## Crystals that contain oxygen: mean nearest-neighbour distance and density

The table lists the mean nearest-neighbour distance and density of 9 crystals that contain oxygen, as calculated with PET-OMAD-S+D3(BJ) in UPET. Mean atomic masses are obtained from the formulas alone and were not calculated.

| crystal | structure | mean nearest-neighbour distance (Å) | density (g/cm³) | mean atomic mass (u) |
|---|---|---|---|---|
| K2CO3 | P6_3/mmc | 1.771 | 2.463 | 23 |
| Li4AlGa3O8 | P1 | 1.844 | 3.943 | 24 |
| CaTiO3 | I4/mcm | 2.020 | 4.178 | 27 |
| ScAlGa2O6 | P1 | 1.849 | 4.829 | 31 |
| Zr3TiO8 | I-42m | 1.970 | 5.822 | 37 |
| TiWO5 | Pmm2 | 1.864 | 6.343 | 45 |
| ZrHfO4 | Pca2_1 | 2.054 | 8.487 | 56 |
| Ba2LaNbO6 | C2/m | 2.154 | 6.362 | 60 |
| LaTaO4 | Cmc2_1 | 2.025 | 7.712 | 64 |

The mean nearest-neighbour distance ranges from 1.771 Å for K2CO3 to 2.154 Å for Ba2LaNbO6. The density is mostly higher where the mean nearest-neighbour distance is larger. This tendency is not followed by CaTiO3 and TiWO5. Although CaTiO3 has the larger mean nearest-neighbour distance (2.020 Å against 1.864 Å), its density is lower (4.178 g/cm³ against 6.343 g/cm³). A close match in the mean nearest-neighbour distance is found between CaTiO3 and LaTaO4 (2.020 Å and 2.025 Å). Their densities, 4.178 g/cm³ and 7.712 g/cm³, are clearly apart.